Calculated quantities: minimum direct gap, interlayer binding energy and mean nearest-neighbour distance. Set: 9 sheets that contain selenium. Method: PBE+D3(BJ). Program: VASP 6.6.1.

| crystal | form | minimum direct gap (eV) | binding energy of the two layers (J/m²) | mean nearest-neighbour distance (Å) |
|---|---|---|---|---|
| MoTeSe | parallel, Te over Se | 0.8 | 0.3611 | 2.60 |
| WTeSe | parallel, Te over W | 0.8 | 0.5634 | 2.61 |
| SnSe2 | turned 180°, Se over Se | 1.0 | 0.1958 | 2.73 |
| MoSeS | parallel, Se over a hollow | 1.1 | 0.5304 | 2.45 |
| WSeS | turned 180°, S over Se | 1.2 | 0.3786 | 2.45 |
| GaInSe2 | turned 180°, Se over Se | 1.3 | 0.1930 | 2.57 |
| In2SeS | parallel, Se over S | 1.3 | 0.1816 | 2.60 |
| Ga2SeS | turned 180°, Se over Ga | 1.8 | 0.2876 | 2.41 |
| Al2SeS | parallel, Se over a hollow | 2.5 | 0.2729 | 2.38 |

Crystals with a larger mean nearest-neighbour distance mostly have a smaller minimum direct gap. The tendency does not hold for In2SeS compared with MoSeS. Although the mean nearest-neighbour distance of In2SeS is larger (2.60 Å against 2.45 Å), its minimum direct gap, 1.3 eV, is larger than the 1.1 eV of MoSeS. The largest value of mean nearest-neighbour distance is found for SnSe2, the smallest for Al2SeS. The two values are 2.73 Å and 2.38 Å.